### Current results on densities of states near the Fermi level for crystals that contain lead

In this round I calculated densities of states near the Fermi level for 10 crystals that contain lead using FLEUR with PBE, and I list the values here. Before these calculations, the structures had been relaxed with PBEsol. The mean atomic mass in the table is not a calculated result. It follows directly from the formula of each crystal.

```
crystal,mean atomic mass (u),DOS within 0.2 eV of the Fermi level (states/eV per atom)
ZnPbB4 (Pmmm),52.6,0.248
Ag2PdPbO4 (I-4m2),74.2,0.412
Fe2Co4GePb (P4/mmm),78.4,0.680
BaPbO3 (cubic perovskite),78.5,0.123
Co2Ni2GePb (P3m1),85.8,0.917
CaZrPd2Pb (Cmmm),110.3,0.511
SiPb (CsCl type),117.6,0.589
La3PbC (Pm-3m),127.2,0.538
SnPb (Pmma),163.0,0.176
InPb2 (I4/mmm),176.4,0.534
```

I see no clear relation between mean atomic mass and density of states near the Fermi level in this table.